### Films with (10-10) faces, work function and density of states near the Fermi level

Values for work function and density of states near the Fermi level of 8 films with (10-10) faces come from LDA calculations run in Quantum ESPRESSO 7.5. All structures had been relaxed with PBE before these runs.

| crystal | crystal structure | film | work function (eV) | DOS within 0.2 eV of the Fermi level (states/eV per atom) |
|---|---|---|---|---|
| VN(10-10) | NiAs type | 9.5 Å | 4.611 | 0.617 |
| VMoN2(10-10) | P-3m1 | 4.9 Å | 4.954 | 0.579 |
| CoAuAs2(10-10) | P-3m1 | 13.3 Å | 4.973 | 0.596 |
| TiNb2CN2(10-10) | P-3m1 | 10.7 Å | 4.343 | 0.424 |
| Ta2N(10-10) | CdI2 type | 13.4 Å | 4.251 | 0.574 |
| AlNi(10-10) | R-3m | 8.7 Å | 4.624 | 0.574 |
| WC(10-10) | NiAs type | 12.6 Å | 4.969 | 0.329 |
| NbN(10-10) | NiAs type | 10.3 Å | 3.958 | 0.541 |

The density of states near the Fermi level says little about the work function here.